Calculated Young's modulus and density of states near the Fermi level of crystals that contain magnesium

Calculations with optB88-vdW in SIESTA provide the Young's modulus and density of states near the Fermi level of the 6 crystals that contain magnesium shown in the table below. Of the quantities listed, only the mean atomic mass is independent of the calculations, since it is fixed by the formula.

| crystal | mean atomic mass (u) | Young's modulus (GPa) | DOS within 0.2 eV of the Fermi level (states/eV per atom) |
|---|---|---|---|
| LiMg (CsCl type) | 15.6 | 48.5 | 0.41 |
| LiMgSb (P4/nmm) | 51.0 | 64.5 | 0.18 |
| Mg2Sn (antifluorite) | 55.8 | 71.5 | 0.08 |
| LiMgAgSn (F-43m) | 64.5 | 37.1 | 0.20 |
| MgAg (CsCl type) | 66.1 | 79.7 | 0.29 |
| LiMgBi (P4/nmm) | 80.1 | 53.0 | 0.22 |

No clear relation between the Young's modulus and the density of states near the Fermi level is evident in this table. The Young's modulus is highest for MgAg, at 79.7 GPa, and lowest for LiMgAgSn, at 37.1 GPa.